The workflow computed volume per atom and density for 11 crystals that contain oxygen. It used SevenNet-0+D3(BJ) as the method and SevenNet 0.13.0 as the program. The results are collected in the following table. The column for mean atomic mass does not come from the calculations. It is derived from the formula of each crystal.

```
crystal	structure	volume per atom (Å³)	mean atomic mass (u)	density (g/cm³)
CaSc2ZrO6	P4/mmm	12.50	31.72	4.21
Au2O3	Fdd2	13.50	88.39	10.87
H4CN2O	P-42_1m	8.84	7.51	1.41
Al2PbO4	Ama2	14.31	46.45	5.39
CdAgHCO3	P-6m2	12.55	40.19	5.32
PtO2	CdI2 type	11.99	75.69	10.48
AlGaIn2O6	Cm	11.86	42.23	5.91
ScAlGa2O6	Cm	10.47	30.74	4.88
SrZr2PbO6	Amm2	14.77	57.33	6.45
GaIn3O6	R3	12.19	51.02	6.95
MgCdGe2O6	R3	10.66	37.80	5.89
```

- The volume per atom and the mean atomic mass mostly rise together. Where the volume per atom is larger, the mean atomic mass is usually higher too.
- The tendency does not hold for every pair. For CaSc2ZrO6, the volume per atom is larger than for AlGaIn2O6 (12.50 Å³ and 11.86 Å³), but the mean atomic mass is lower (31.72 u and 42.23 u).
- A further exception concerns Al2PbO4 and PtO2. Of the two, Al2PbO4 has the larger volume per atom: 14.31 Å³ compared with 11.99 Å³. Yet the mean atomic mass of Al2PbO4 is lower than that of PtO2: 46.45 u compared with 75.69 u.